**Minimum direct gap, volume per atom and density computed for crystals with the zinc-blende structure**

For 9 crystals with the zinc-blende structure, the minimum direct gap, volume per atom and density were calculated with PBE+SOC in VASP 6.6.1 and are given in the table.

\begin{tabular}{lrrr}
\hline
crystal & minimum direct gap (eV) & volume per atom (Å³) & density (g/cm³) \\
\hline
AlSb & 1.05 & 30.3 & 4.079 \\
InP & 0.42 & 26.4 & 4.582 \\
AlAs & 1.67 & 23.6 & 3.592 \\
SiGe & 1.23 & 22.1 & 3.781 \\
GaP & 1.55 & 20.9 & 4.008 \\
AlP & 3.07 & 20.9 & 2.307 \\
SnC & 0.57 & 16.6 & 6.553 \\
BAs & 3.05 & 14.0 & 5.096 \\
BP & 3.35 & 11.7 & 2.954 \\
\hline
\end{tabular}

Where the minimum direct gap is larger, the density is usually lower. BAs does not follow this tendency. Compared with SiGe, it has the larger minimum direct gap (3.05 eV against 1.23 eV), but the higher density (5.096 g/cm³ against 3.781 g/cm³).

Among the crystals listed, the minimum direct gap is largest for BP at 3.35 eV and smallest for InP at 0.42 eV. The minimum direct gap of AlP (3.07 eV) is close to that of BAs (3.05 eV), while the density differs markedly: 2.307 g/cm³ against 5.096 g/cm³.